The table below lists the mean nearest-neighbour distance and density of states near the Fermi level of 7 films with (001) faces that contain niobium. All values were calculated with PBEsol in Quantum ESPRESSO.

| crystal | crystal structure | film | mean nearest-neighbour distance (Å) | DOS within 0.2 eV of the Fermi level (states/eV per atom) |
|---|---|---|---|---|
| TaNb2(001) | – | 10 Å, Ta at the surface | 2.756 | 0.88 |
| Nb(001) | bcc | 11.4 Å | 2.768 | 1.20 |
| NbV2Si6(001) | C222 | 12.8 Å | 2.482 | 0.65 |
| Nb3CN2(001) | Immm | 14.1 Å | 2.139 | 0.47 |
| Nb2W4Mo3(001) | – | 14 Å, Nb at the surface | 2.706 | 0.94 |
| NbWSi4(001) | – | 12 Å, Si at the surface | 2.555 | 0.44 |
| NbC(001) | rock salt | 8.9 Å | 2.130 | 0.39 |

Comparing any two crystals in the table, the one with the higher density of states near the Fermi level will usually have the larger mean nearest-neighbour distance too. This is a general pattern rather than a rule without exceptions. NbV2Si6(001) does not follow this pattern. Its density of states near the Fermi level of 0.65 states/eV per atom is higher than the 0.44 states/eV per atom of NbWSi4(001), yet its mean nearest-neighbour distance, 2.482 Å, is smaller than that of NbWSi4(001) (2.555 Å). Among these crystals, the density of states near the Fermi level is highest for Nb(001), where it reaches 1.20 states/eV per atom. It is lowest for NbC(001), at 0.39 states/eV per atom.